We calculated the Fermi velocity and density of states near the Fermi level of 15 crystals of three elements with PBEsol, running the calculations in FLEUR MaX-R8.1. The table gathers the results. Before these calculations, the crystal structures had been relaxed with a different method, r2SCAN. The mean atomic mass is listed for convenience. It is taken from the formula, not from the calculations.

```json
[
  {"crystal": "LaPtSn", "structure": "half-Heusler", "mean Fermi velocity (×10⁵ m/s)": 1.7, "DOS within 0.2 eV of the Fermi level (states/eV per atom)": 1.9, "mean atomic mass (u)": 151},
  {"crystal": "CuRu2Sn", "structure": "Heusler", "mean Fermi velocity (×10⁵ m/s)": 2.9, "DOS within 0.2 eV of the Fermi level (states/eV per atom)": 1.6, "mean atomic mass (u)": 96},
  {"crystal": "ZrNbNi2", "structure": "Pm", "mean Fermi velocity (×10⁵ m/s)": 1.9, "DOS within 0.2 eV of the Fermi level (states/eV per atom)": 1.1, "mean atomic mass (u)": 75},
  {"crystal": "AlCuRh2", "structure": "P4/mmm", "mean Fermi velocity (×10⁵ m/s)": 2.7, "DOS within 0.2 eV of the Fermi level (states/eV per atom)": 1.0, "mean atomic mass (u)": 74},
  {"crystal": "TiZnNi2", "structure": "Heusler", "mean Fermi velocity (×10⁵ m/s)": 3.5, "DOS within 0.2 eV of the Fermi level (states/eV per atom)": 0.8, "mean atomic mass (u)": 58},
  {"crystal": "MnGaNi2", "structure": "Heusler", "mean Fermi velocity (×10⁵ m/s)": 4.1, "DOS within 0.2 eV of the Fermi level (states/eV per atom)": 0.7, "mean atomic mass (u)": 61},
  {"crystal": "BaAlPb", "structure": "P-6m2", "mean Fermi velocity (×10⁵ m/s)": 5.3, "DOS within 0.2 eV of the Fermi level (states/eV per atom)": 0.6, "mean atomic mass (u)": 124},
  {"crystal": "HfNbN2", "structure": "Pmm2", "mean Fermi velocity (×10⁵ m/s)": 3.3, "DOS within 0.2 eV of the Fermi level (states/eV per atom)": 0.5, "mean atomic mass (u)": 75},
  {"crystal": "Sc2AlGa", "structure": "P4/mmm", "mean Fermi velocity (×10⁵ m/s)": 3.9, "DOS within 0.2 eV of the Fermi level (states/eV per atom)": 0.4, "mean atomic mass (u)": 47},
  {"crystal": "AlGaNi2", "structure": "Heusler", "mean Fermi velocity (×10⁵ m/s)": 7.2, "DOS within 0.2 eV of the Fermi level (states/eV per atom)": 0.4, "mean atomic mass (u)": 54},
  {"crystal": "InCuAu2", "structure": "P4/mmm", "mean Fermi velocity (×10⁵ m/s)": 11.7, "DOS within 0.2 eV of the Fermi level (states/eV per atom)": 0.3, "mean atomic mass (u)": 143},
  {"crystal": "Zn2SbBr", "structure": "R-3m", "mean Fermi velocity (×10⁵ m/s)": 7.8, "DOS within 0.2 eV of the Fermi level (states/eV per atom)": 0.3, "mean atomic mass (u)": 83},
  {"crystal": "AlCu2Ag", "structure": "F-43m", "mean Fermi velocity (×10⁵ m/s)": 12.3, "DOS within 0.2 eV of the Fermi level (states/eV per atom)": 0.3, "mean atomic mass (u)": 65},
  {"crystal": "LuZrN2", "structure": "R-3m", "mean Fermi velocity (×10⁵ m/s)": 8.2, "DOS within 0.2 eV of the Fermi level (states/eV per atom)": 0.2, "mean atomic mass (u)": 74},
  {"crystal": "Cu2AgSn", "structure": "F-43m", "mean Fermi velocity (×10⁵ m/s)": 11.6, "DOS within 0.2 eV of the Fermi level (states/eV per atom)": 0.2, "mean atomic mass (u)": 88}
]
```

If we take only the crystals that contain tin, there are 3 of them, and their mean density of states near the Fermi level is 1.2 states/eV per atom. The remaining ones come to 0.6 states/eV per atom. Sort the rows by density of states near the Fermi level and the Fermi velocity mostly drops as you go, so a higher density of states near the Fermi level usually means a lower Fermi velocity. AlCu2Ag and LuZrN2 run against this tendency. AlCu2Ag has the higher density of states near the Fermi level of the two (0.3 states/eV per atom and 0.2 states/eV per atom), while its Fermi velocity is higher (12.3 ×10⁵ m/s and 8.2 ×10⁵ m/s).